**Band gap and density of crystals that contain lead**

This table presents the band gap and density of 8 crystals that contain lead. The values were computed with BLYP using SIESTA.

```
crystal            structure  band gap (eV)  density (g/cm³)
TiSnPb2O6             P4/mmm          1.319             8.04
HfTi2Pb3O9              Cmmm          2.205             8.42
TaPb2BiO6             P4/mmm          0.000             9.08
ZrTiPb2O6             P4/mmm          1.634             7.62
HfTiPb2O6             P4/mmm          1.651             8.76
Zr2HfPb3O9              Cmmm          2.299             8.25
HfPbO3      cubic perovskite          2.349             9.70
CaHf2PbO6               Pmm2          3.090             7.85
```

The band gap ranges from 0.000 eV for TaPb2BiO6 to 3.090 eV for CaHf2PbO6. In these data the density shows no consistent dependence on the band gap. Averaged over the 5 crystals that contain hafnium, the band gap is 2.319 eV. For the remaining crystals the average is 0.984 eV.